Calculations with PBE in VASP give the surface energy, band gap and ionisation energy shown here. The set holds 8 films with (110) faces.

```json
[
  {"crystal": "CdPdO2(110)", "crystal structure": "Pmna", "film": "5.3 Å", "surface energy (J/m²)": 0.917, "band gap (eV)": 0.696, "ionisation energy (eV)": 5.12},
  {"crystal": "ZnGeAs2(110)", "crystal structure": "I-42d", "film": "4.1 Å", "surface energy (J/m²)": 0.451, "band gap (eV)": 0.999, "ionisation energy (eV)": 5.36},
  {"crystal": "SnSe2(110)", "crystal structure": "I-42d", "film": "22.3 Å", "surface energy (J/m²)": 0.413, "band gap (eV)": 1.070, "ionisation energy (eV)": 6.12},
  {"crystal": "CdS(110)", "crystal structure": "zinc blende", "film": "14.5 Å", "surface energy (J/m²)": 0.351, "band gap (eV)": 1.435, "ionisation energy (eV)": 5.98},
  {"crystal": "KAg3Se2(110)", "crystal structure": "C2/m", "film": "12.7 Å", "surface energy (J/m²)": 0.176, "band gap (eV)": 1.510, "ionisation energy (eV)": 4.79},
  {"crystal": "BaO(110)", "crystal structure": "rock salt", "film": "7.9 Å", "surface energy (J/m²)": 0.611, "band gap (eV)": 1.586, "ionisation energy (eV)": 2.72},
  {"crystal": "LaSO(110)", "crystal structure": "Cmce", "film": "10.9 Å", "surface energy (J/m²)": 0.808, "band gap (eV)": 1.813, "ionisation energy (eV)": 3.70},
  {"crystal": "BaSrO2(110)", "crystal structure": "P4/mmm", "film": "13.6 Å", "surface energy (J/m²)": 0.325, "band gap (eV)": 1.957, "ionisation energy (eV)": 3.06}
]
```

BaSrO2(110) has the largest band gap in the table, at 1.957 eV. CdPdO2(110) has the smallest band gap, at 0.696 eV. Look at ionisation energy and band gap side by side. A higher ionisation energy usually comes with a smaller band gap. Not every crystal fits. SnSe2(110) has a higher ionisation energy than CdPdO2(110) (6.12 eV against 5.12 eV), but a larger band gap (1.070 eV against 0.696 eV).